The band gaps given here for 14 crystals of space group P6_3/mmc were obtained by calculation, with PBE0@PBE as the method and GPAW 26.7.0 as the code. The structures used here were relaxed beforehand with PBE, a separate method from the one used for the properties. Unlike the other columns, the mean atomic mass comes from the formula of each crystal rather than from the calculations.

```
crystal  band gap (eV)  mean atomic mass (u)
CsCaBr3          6.224                 82.54
WN2              2.570                 70.62
CsCaCl3          7.237                 55.87
LaGaO3           4.788                 51.33
YGaO3            4.839                 41.33
K3P              1.396                 37.07
NaNbO2           2.816                 36.97
Li3Sb            1.570                 35.65
YAlO3            5.970                 32.78
NaCl             6.786                 29.22
Si               1.624                 28.09
CaHCl            5.810                 25.51
C                5.053                 12.01
LiBC             2.228                  9.92
```

The band gap gives little indication of the mean atomic mass here, since the two do not follow each other in any clear way. A mean band gap of 6.611 eV is found for the 3 crystals that contain chlorine, and one of 3.553 eV for the remaining crystals. Among all entries, CsCaCl3 shows the largest band gap and K3P the smallest band gap, with values of 7.237 eV and 1.396 eV respectively.